The table lists the Debye temperature and mean nearest-neighbour distance of 9 crystals that contain niobium. All values were calculated with PET-OMAD-S in UPET 0.3.1.

| crystal | structure | elastic Debye temperature (K) | mean nearest-neighbour distance (Å) |
|---|---|---|---|
| Nb3Ag | Fm-3m | 254.57 | 2.820 |
| YNbV5Sn6 | Cmm2 | 397.32 | 2.782 |
| NbMo | P4/mmm | 332.90 | 2.755 |
| Nb6GaSb | P-4m2 | 348.06 | 2.642 |
| NbMoSi4 | Cmme | 636.71 | 2.618 |
| TaNbCN | Cm | 569.37 | 2.221 |
| Ta3NbC4 | Pmmm | 507.53 | 2.211 |
| HfTaNb4N6 | Amm2 | 587.84 | 2.184 |
| NbW2C3 | Immm | 511.42 | 2.159 |

NbMoSi4 has the highest Debye temperature in the table, 636.71 K. Nb3Ag has the lowest, 254.57 K. In most cases, a larger mean nearest-neighbour distance comes with a lower Debye temperature. NbMoSi4 and NbW2C3 break the pattern. The mean nearest-neighbour distance is 2.618 Å for NbMoSi4 and 2.159 Å for NbW2C3. The Debye temperature is 636.71 K for NbMoSi4 and 511.42 K for NbW2C3, so that of NbMoSi4 is higher. The mean Debye temperature is 554.91 K for the 3 crystals that contain tantalum. It is 413.50 K for the remaining ones.